# Lattice parameter a and minimum direct gap computed for crystals of space group P6_3mc that contain sulfur

GPAW was used to calculate lattice parameter a and minimum direct gap at the LDA level for 9 crystals of space group P6_3mc that contain sulfur, and the table reports the values obtained.

```
crystal,a (Å),minimum direct gap (eV)
MgS,3.97,3.348
HfS2,3.56,1.712
MoSeS,3.18,1.641
GaS,3.56,1.569
Ga2SeS,3.64,1.151
PtS2,3.53,0.867
SnSeS,3.71,0.752
ZnHgS2,3.90,0.393
ZnIn2S4,3.82,0.283
```

Lattice parameter a ranges from 3.18 Å for MoSeS to 3.97 Å for MgS. In this set of crystals, lattice parameter a shows no clear dependence on minimum direct gap. Splitting the table into the 3 crystals that contain selenium and the remainder gives mean lattice parameters a of 3.51 Å and 3.72 Å, respectively.